Table of change in volume per atom and distance to the site's neighbours for point defects in crystals that contain magnesium

For each of 10 point defects in crystals that contain magnesium, the table gives change in volume per atom and distance to the site's neighbours. Values are results of PBE calculations carried out with VASP.

| crystal | crystal structure | defect | change in volume (%) | mean distance to neighbours (Å) |
|---|---|---|---|---|
| Mg4CdAg5 | P4/mmm | 12.5% In | 1.01 | 2.93 |
| Mg2Cd3Te5 | R3m | Cl-doped, cell of 30 atoms | 0.42 | 2.88 |
| Mg2SnS4 | Pnma | Na-doped, cell of 28 atoms | 1.69 | 2.82 |
| MgCdSeS | P3m1 | In-doped, cell of 36 atoms | 1.07 | 2.68 |
| MgZnSe2 | P6_3mc | 12.5% Cu | -0.59 | 2.47 |
| MgCu5S6 | Cm | 20% Al | 2.49 | 2.30 |
| Mg4ZrN4 | P-43m | Na-doped, cell of 36 atoms | 1.02 | 2.26 |
| Mg2GeO4 | P-3m1 | P-doped, cell of 28 atoms | 5.76 | 2.21 |
| MgZn2CdO4 | Amm2 | 25% Fe | 0.18 | 1.99 |
| Mg2B2O5 | P-1 | 5% N | 0.80 | 1.41 |

No clear dependence of the distance to the site's neighbours on the change in volume per atom can be read from the table. In this table the distance to the site's neighbours is largest for Mg4CdAg5 with 12.5% In and smallest for Mg2B2O5 with 5% N, with values of 2.93 Å and 1.41 Å. The mean distance to the site's neighbours is 1.87 Å over the 3 crystals that contain oxygen and 2.62 Å over all other entries. Mg4CdAg5 with 12.5% In and Na-doped Mg4ZrN4 have nearly the same change in volume per atom (1.01 % and 1.02 %) but clearly different distances to the site's neighbours (2.93 Å and 2.26 Å).